### Calculated ionisation energy, band gap and electron affinity across sheets that contain hydrogen

The values of ionisation energy, band gap and electron affinity in the table come from LDA calculations in GPAW on 6 sheets that contain hydrogen. The structures come from a prior relaxation with r2SCAN+D3(BJ).

| crystal | form | ionisation energy (eV) | band gap (eV) | electron affinity (eV) |
|---|---|---|---|---|
| SiH | 2 layers | 5.13 | 2.1 | 3.0 |
| ZnCdH4O4 | single layer | 4.29 | 2.2 | 2.1 |
| SnH4N2F2 | 2 layers | 6.13 | 3.4 | 2.8 |
| MgH2O2 | 2 layers | 4.58 | 3.4 | 1.2 |
| CaH2O2 | 2 layers | 5.10 | 4.0 | 1.1 |
| AlHO2 | 2 layers | 5.84 | 5.0 | 0.8 |

Where the band gap is larger, the electron affinity is usually smaller. An exception is SnH4N2F2, whose band gap of 3.4 eV is larger than that of ZnCdH4O4 (2.2 eV), while its electron affinity, 2.8 eV, is larger than that of ZnCdH4O4, 2.1 eV. SiH shows the largest electron affinity in the table (3.0 eV), while AlHO2 shows the smallest (0.8 eV).